## Fermi velocity and density of states near the Fermi level for a set of crystals that contain nitrogen

The following 6 crystals that contain nitrogen were calculated with LDA (VWN), using FLEUR. For each crystal the table shows the Fermi velocity and density of states near the Fermi level. Structural relaxation was done beforehand with r2SCAN+D3(BJ).

```
crystal  structure  mean Fermi velocity (×10⁵ m/s)  DOS within 0.2 eV of the Fermi level (states/eV per atom)
ZnSiN2       P-6m2                            5.17                                                      0.271
Mo2N          R-3m                            4.07                                                      0.572
Sr2N          R-3m                            4.56                                                      0.331
Ba2N          R-3m                            2.74                                                      0.666
SiSnN2       P-6m2                            4.18                                                      0.528
Ca2N          R-3m                            4.49                                                      0.309
```

The density of states near the Fermi level and the Fermi velocity tend to move in opposite directions here: a higher density of states near the Fermi level usually comes with a lower Fermi velocity. Sr2N and Ca2N go against this trend. Sr2N has the higher density of states near the Fermi level of the two (0.331 states/eV per atom against 0.309 states/eV per atom), yet its Fermi velocity (4.56 ×10⁵ m/s) is higher than that of Ca2N (4.49 ×10⁵ m/s). Of all the crystals listed, Ba2N has the highest density of states near the Fermi level, at 0.666 states/eV per atom. The lowest value belongs to ZnSiN2, at 0.271 states/eV per atom.